### Table of formation energy and mean nearest-neighbour distance for crystals that contain boron

The table lists formation energy and mean nearest-neighbour distance for 13 crystals that contain boron. All values are calculated with PET-OMat-S in UPET.

```
crystal     structure  formation energy (eV/atom)  mean nearest-neighbour distance (Å)
Sc2AlBN4           Pm                     -1.2254                                1.810
ScB2N3           C2/m                     -0.9906                                1.573
LaNiBN         P4/nmm                     -0.9803                                1.902
Ti4Mo2BN        P-3m1                     -0.4407                                2.320
Li3Zr2Ir3B        R3m                     -0.4332                                2.241
CoB              Pnma                     -0.3784                                1.961
Al2GaBP4           Pm                     -0.3702                                2.198
Co4Ni3PtB4       Amm2                     -0.2110                                2.096
CoNi2PdB4          Pm                     -0.1661                                1.964
MgB2           P6/mmm                     -0.1233                                2.019
CoPd3B4            Pm                     -0.0521                                1.996
B2AsN             R3m                      0.1327                                1.728
VBC2             P3m1                      0.4288                                1.762
```

- Mean nearest-neighbour distance and formation energy show no clear relation in this table.
- VBC2 tops the table in formation energy with 0.4288 eV/atom, and Sc2AlBN4 comes last with -1.2254 eV/atom.
- Crystals that contain nitrogen (5 of them) average -0.7009 eV/atom in formation energy, against -0.1632 eV/atom for the others.